**Calculated density of states near the Fermi level and work function for films that contain aluminium**

This entry collects the density of states near the Fermi level and work function of 13 films that contain aluminium. All values come from LDA calculations run in SIESTA. All structures were first relaxed with PBEsol, and the properties were then calculated on those geometries.

| crystal | crystal structure | film | DOS within 0.2 eV of the Fermi level (states/eV per atom) | work function (eV) |
|---|---|---|---|---|
| AlGaCo2(110) | P4/mmm | 6.0 Å | 0.88 | 4.931 |
| HfAl2(10-10) | P6_3/mmc | 4.5 Å | 0.80 | 3.775 |
| ZrAlCu2(110) | Heusler | 4.4 Å | 0.76 | 4.270 |
| MnAlGe(001) | P4/nmm | 5.8 Å | 0.55 | 4.605 |
| Al4NiHg(11-20) | R-3m | 4.1 Å | 0.50 | 4.151 |
| Al12Mo(001) | Im-3 | 11.3 Å | 0.45 | 3.998 |
| Al3Ir(010) | C2/m | 5.8 Å | 0.44 | 4.258 |
| AlCu(11-20) | R-3m | 5.5 Å | 0.41 | 3.997 |
| Al5Ni2(100) | C2/m | 13.3 Å | 0.40 | 3.974 |
| AlGa3Au4(001) | – | 13 Å, Al at the surface | 0.34 | 4.350 |
| Al2CuAg(110) | Pmmm | 8.2 Å | 0.34 | 4.484 |
| Al2SbAs(010) | Cm | 5.3 Å | 0.26 | 4.182 |
| AlB2(10-11) | – | 10 Å, Al at the surface | 0.10 | 4.427 |

At 4.931 eV, the work function of AlGaCo2(110) is the largest listed, whereas that of HfAl2(10-10), at 3.775 eV, is the smallest. The density of states near the Fermi level and the work function show no clear relation in this table.